Reading a table of electron affinity, ionisation energy and band gap for films with (100) faces

We calculated the electron affinity, ionisation energy and band gap of 8 films with (100) faces with PBE, running the calculations in GPAW. The table gathers the results.

<table>
<tr><th>crystal</th><th>crystal structure</th><th>film</th><th>electron affinity (eV)</th><th>ionisation energy (eV)</th><th>band gap (eV)</th></tr>
<tr><td>CsRbGa2S4(100)</td><td>C2</td><td>14.1 Å</td><td>2.289</td><td>5.0</td><td>2.724</td></tr>
<tr><td>YZnAsO(100)</td><td>P4/nmm</td><td>7.9 Å</td><td>2.684</td><td>3.6</td><td>0.948</td></tr>
<tr><td>Si4GeSn(100)</td><td>Imm2</td><td>4.0 Å, H-capped</td><td>3.262</td><td>4.8</td><td>1.526</td></tr>
<tr><td>Si(100)</td><td>C2/m</td><td>10.4 Å, H-capped</td><td>3.717</td><td>4.9</td><td>1.154</td></tr>
<tr><td>SrBiBrO2(100)</td><td>Cmcm</td><td>5.9 Å</td><td>3.830</td><td>6.2</td><td>2.385</td></tr>
<tr><td>In5AsP4(100)</td><td>Imm2</td><td>6.4 Å</td><td>4.479</td><td>5.2</td><td>0.672</td></tr>
<tr><td>GaB2As3(100)</td><td>Imm2</td><td>7.2 Å</td><td>4.529</td><td>5.0</td><td>0.501</td></tr>
<tr><td>Si3GeC2(100)</td><td>Imm2</td><td>8.1 Å</td><td>4.888</td><td>5.1</td><td>0.250</td></tr>
</table>

A crystal with a larger band gap will, more often than not, have a smaller electron affinity. The trend breaks for SrBiBrO2(100) and YZnAsO(100): SrBiBrO2(100) has a larger band gap (2.385 eV, against 0.948 eV for YZnAsO(100)), but the electron affinity of SrBiBrO2(100) is larger, at 3.830 eV against 2.684 eV. Start by finding the ends of the range. CsRbGa2S4(100) has the largest band gap in the table, 2.724 eV, and Si3GeC2(100) has the smallest band gap, 0.250 eV. Splitting the table helps here. Crystals that contain arsenic, 3 in all, average 0.707 eV in band gap, and the rest average 1.608 eV.